Table of density, Fermi velocity and mean nearest-neighbour distance for crystals of space group Pmm2

10 crystals of space group Pmm2. Columns: density, Fermi velocity and mean nearest-neighbour distance. Values calculated with r2SCAN, run in VASP.

| crystal | density (g/cm³) | mean Fermi velocity (×10⁵ m/s) | mean nearest-neighbour distance (Å) |
|---|---|---|---|
| TiTaSiGe | 8.678 | 5.12 | 2.607 |
| In3Sb | 6.982 | 8.27 | 3.128 |
| TiTaSi2 | 7.742 | 6.78 | 2.658 |
| GeSiC2 | 4.449 | 7.67 | 1.779 |
| PtRh2Mo | 14.215 | 3.62 | 2.684 |
| MgHf2Nb | 9.399 | 2.23 | 3.013 |
| NiRuWMo | 13.088 | 3.54 | 2.649 |
| NiIrSiGe | 11.041 | 5.71 | 2.423 |
| NbMoC2 | 8.061 | 3.68 | 2.212 |
| TiWSi2 | 8.210 | 6.43 | 2.604 |

In3Sb has the highest Fermi velocity in the table, 8.27 ×10⁵ m/s. MgHf2Nb has the lowest, 2.23 ×10⁵ m/s. Crystals with a higher Fermi velocity mostly have a lower density. PtRh2Mo and MgHf2Nb go against the trend. Fermi velocity: 3.62 ×10⁵ m/s and 2.23 ×10⁵ m/s. Density: 14.215 g/cm³ and 9.399 g/cm³, so the density of PtRh2Mo is higher. Averaged over the 3 crystals that contain molybdenum, the Fermi velocity is 3.61 ×10⁵ m/s. Over the rest it is 6.03 ×10⁵ m/s.